### Isotopically pure lattice thermal conductivity at 300 K, density and lattice parameter a computed for crystals of space group I-42d

For 14 crystals of space group I-42d, the table reports the isotopically pure lattice thermal conductivity at 300 K, density and lattice parameter a, computed at the PET-OMat-S+D3(BJ) level in UPET 0.3.1.

```
crystal  lattice thermal conductivity at 300 K, single isotopes (W/(m K))  density (g/cm³)   a (Å)
CdPbAs2                                                               3.6            6.518  6.1938
Cd2TeSe                                                               4.0            5.672  6.3275
CdSnAs2                                                               5.8            5.574  6.1500
CdSiAs2                                                               5.8            5.056  5.9132
Mg2TeSe                                                               6.8            3.627  6.1672
CuInS2                                                                8.5            4.816  5.4998
ZnSnSb2                                                               9.1            5.661  6.2846
Zn2TeSe                                                              10.4            5.530  5.8770
CuPN2                                                                13.3            5.358  4.4591
ZnSnAs2                                                              14.4            5.484  5.8502
NaPN2                                                                15.6            3.187  4.9539
ZnSnP2                                                               45.3            4.571  5.6257
LiPN2                                                                48.9            2.991  4.5066
ZnSnN2                                                               52.5            6.469  4.7673
```

Values of the isotopically pure lattice thermal conductivity at 300 K lie between 3.6 W/(m K), for CdPbAs2, and 52.5 W/(m K), for ZnSnN2. Crystals with a higher isotopically pure lattice thermal conductivity at 300 K tend to have a smaller lattice parameter a, although the relation is not strict. The tendency does not hold for ZnSnSb2 and CdSiAs2. Although the isotopically pure lattice thermal conductivity at 300 K of ZnSnSb2 is higher (9.1 W/(m K) compared with 5.8 W/(m K)), its lattice parameter a, 6.2846 Å, is larger than that of CdSiAs2, 5.9132 Å. For the 4 crystals that contain nitrogen, the isotopically pure lattice thermal conductivity at 300 K averages 32.6 W/(m K). The other crystals average 11.4 W/(m K).